Computed ionisation energy, surface energy and band gap for films with (11-20) faces that contain selenium

This report covers 18 films with (11-20) faces that contain selenium. Their ionisation energy, surface energy and band gap were obtained from PBEsol calculations carried out in VASP 6.6.1 and are given in the following table.

| crystal | crystal structure | film | ionisation energy (eV) | surface energy (J/m²) | band gap (eV) |
|---|---|---|---|---|---|
| Tl3AsSe3(11-20) | R3m | 4.9 Å | 4.53 | 0.2 | 1.659 |
| ZnCdHgSe3(11-20) | P3m1 | 10.5 Å | 5.53 | 0.3 | 0.962 |
| ZnCd3Se4(11-20) | P3m1 | 10.5 Å | 5.75 | 0.3 | 1.455 |
| GePb4Te4Se(11-20) | R3m | 8.8 Å | 4.75 | 0.3 | 0.755 |
| Cd2SeS(11-20) | P3m1 | 4.2 Å | 6.02 | 0.3 | 2.266 |
| ZnCd3Se2S2(11-20) | R3m | 8.2 Å | 5.88 | 0.3 | 1.629 |
| Cd5TeSeS3(11-20) | R3m | 8.5 Å | 5.66 | 0.3 | 1.413 |
| Cd3TeSeS(11-20) | P3m1 | 6.5 Å | 5.55 | 0.3 | 1.532 |
| ZnSe(11-20) | wurtzite | 4.0 Å | 6.01 | 0.3 | 2.765 |
| Zn3BeSeS3(11-20) | P3m1 | 3.7 Å | 6.37 | 0.3 | 3.392 |
| MnHgSeS(11-20) | P3m1 | 6.2 Å | 4.91 | 0.3 | 0.251 |
| MgCdSe2(11-20) | R3m | 8.5 Å | 6.03 | 0.4 | 1.964 |
| Ge2SnSe3(11-20) | P3m1 | 6.0 Å | 4.60 | 0.4 | 0.403 |
| MgZn4Se4S(11-20) | R3m | 6.0 Å | 5.77 | 0.5 | 2.159 |
| TlBiTeSe(11-20) | R3m | 6.5 Å | 4.41 | 0.5 | 0.249 |
| In4CdP4Se(11-20) | R3m | 4.2 Å | 5.42 | 0.5 | 1.734 |
| MgPbSeS(11-20) | R3m | 6.0 Å | 4.54 | 0.6 | 0.885 |
| ZnAlAsSe(11-20) | R3m | 6.0 Å | 5.56 | 0.6 | 0.977 |

The largest band gap in the table belongs to Zn3BeSeS3(11-20) (3.392 eV), the smallest to TlBiTeSe(11-20) (0.249 eV). The table shows a tendency for ionisation energy and band gap to increase together, though not without exceptions. This does not hold for ZnCdHgSe3(11-20) and Tl3AsSe3(11-20). The ionisation energy is 5.53 eV for ZnCdHgSe3(11-20) and 4.53 eV for Tl3AsSe3(11-20), while the band gap is 0.962 eV and 1.659 eV, so the band gap of ZnCdHgSe3(11-20) is smaller.